Crystals of space group Cm that contain germanium: mean nearest-neighbour distance and formation energy

This entry covers 13 crystals of space group Cm that contain germanium. Their mean nearest-neighbour distance and formation energy come from SevenNet-0 calculations run in SevenNet 0.13.0. Keep in mind that the mean atomic mass comes straight from the formula, not from the calculations.

| crystal | mean nearest-neighbour distance (Å) | formation energy (eV/atom) | mean atomic mass (u) |
|---|---|---|---|
| GeSnTeSe | 2.7947 | -0.266 | 99 |
| Ge2Sb2Se2S3 | 2.5310 | -0.213 | 71 |
| Si3Ge8Sn3 | 2.4903 | 0.047 | 73 |
| SiGe11 | 2.4666 | -0.005 | 69 |
| Si7GeSn4 | 2.4596 | 0.138 | 62 |
| Si7Ge | 2.3696 | -0.004 | 34 |
| Ni8Si7Ge | 2.2992 | -0.484 | 46 |
| Mg2SiGeSn2O10 | 1.9151 | -2.039 | 34 |
| Si7GeC8 | 1.8971 | -0.192 | 23 |
| La2SiGeO7 | 1.8247 | -2.924 | 45 |
| Y2SiGeO7 | 1.7964 | -2.947 | 36 |
| Sc2SiGeO7 | 1.7637 | -2.892 | 28 |
| Al2SiGeO7 | 1.7136 | -2.575 | 24 |

Looking at the formation energy, Y2SiGeO7 is at the low end of the table with -2.947 eV/atom and Si7GeSn4 at the high end with 0.138 eV/atom. Crystals with a larger mean nearest-neighbour distance mostly have a higher formation energy as well. GeSnTeSe does not fit this tendency. Its mean nearest-neighbour distance is larger than that of Si7GeSn4 (2.7947 Å against 2.4596 Å), yet its formation energy is lower (-0.266 eV/atom against 0.138 eV/atom).